# Values of formation energies for crystals of space group P2/m

Here 11 crystals of space group P2/m are listed with formation energies. These values were calculated in GPAW with r2SCAN. Unlike the other columns, the mean atomic mass follows directly from the formula.

```
crystal,formation energy (eV/atom),mean atomic mass (u)
InBi,0.032,161.90
InAgAu2Sn4,-0.014,136.43
CsKPtC2,-0.199,78.22
Pb6Te5Se,-0.523,163.35
TiAl8CoNi4,-0.550,39.82
BaSrPb4,-0.601,175.62
ScAl2In3N6,-0.616,43.95
TaNbC2,-0.724,74.47
Mg2ZnCd3O6,-1.737,45.60
YSc2N3,-2.055,36.81
BaTiF6,-3.424,37.40
```

In most pairs of crystals, the one with the higher formation energy also has the higher mean atomic mass. The tendency fails for InAgAu2Sn4 and BaSrPb4. The formation energy is -0.014 eV/atom for InAgAu2Sn4 and -0.601 eV/atom for BaSrPb4. The mean atomic mass is 136.43 u for InAgAu2Sn4 and 175.62 u for BaSrPb4, so that of InAgAu2Sn4 is lower.

Crystals that contain indium number 3. Their formation energy averages -0.199 eV/atom. The rest average -1.227 eV/atom. The formation energy is highest for InBi (0.032 eV/atom). It is lowest for BaTiF6 (-3.424 eV/atom).